The 13 crystals with the half-Heusler structure below are listed with their minimum optical phonon frequency, lattice parameter a and density, computed by PET-MAD-S 1.6 in UPET.

| crystal | min. optical phonon at Γ (cm⁻¹) | a (Å) | density (g/cm³) |
|---|---|---|---|
| AlGaAu | 150 | 6.050 | 8.81 |
| MgHgSb | 77 | 6.793 | 7.34 |
| InAuPd | 110 | 6.292 | 11.15 |
| YPdGe | 130 | 6.394 | 6.81 |
| BaIF | -47 | 7.585 | 4.31 |
| LiMgSb | 132 | 6.340 | 3.99 |
| ScInSn | 99 | 6.810 | 5.86 |
| InAgSn | 60 | 6.776 | 7.29 |
| YPdBi | 127 | 6.685 | 8.99 |
| InIrBi | 122 | 6.523 | 12.35 |
| MgAuSb | 127 | 6.483 | 8.36 |
| NaAgO | 127 | 5.603 | 5.55 |
| TiNiSi | 313 | 5.534 | 5.28 |

The minimum optical phonon frequency is highest for TiNiSi and lowest for BaIF, at 313 cm⁻¹ and -47 cm⁻¹ respectively. The table shows a broad inverse relation between lattice parameter a and minimum optical phonon frequency: a larger lattice parameter a usually accompanies a lower minimum optical phonon frequency. An exception is LiMgSb: its lattice parameter a is larger than that of NaAgO (6.340 Å against 5.603 Å), yet its minimum optical phonon frequency is higher (132 cm⁻¹ against 127 cm⁻¹). Comparison of YPdBi with InAuPd gives a further exception. For lattice parameter a, YPdBi gives 6.685 Å and InAuPd gives 6.292 Å, so YPdBi has the larger lattice parameter a. For minimum optical phonon frequency, YPdBi gives 127 cm⁻¹ and InAuPd gives 110 cm⁻¹, so the minimum optical phonon frequency of YPdBi is higher. The lattice parameter a of NaAgO, 5.603 Å, is close to that of TiNiSi, 5.534 Å. Their minimum optical phonon frequency differs markedly, 127 cm⁻¹ against 313 cm⁻¹. The table reports imaginary phonon frequencies as negative values. A structure with at least one imaginary frequency is not stable in this form.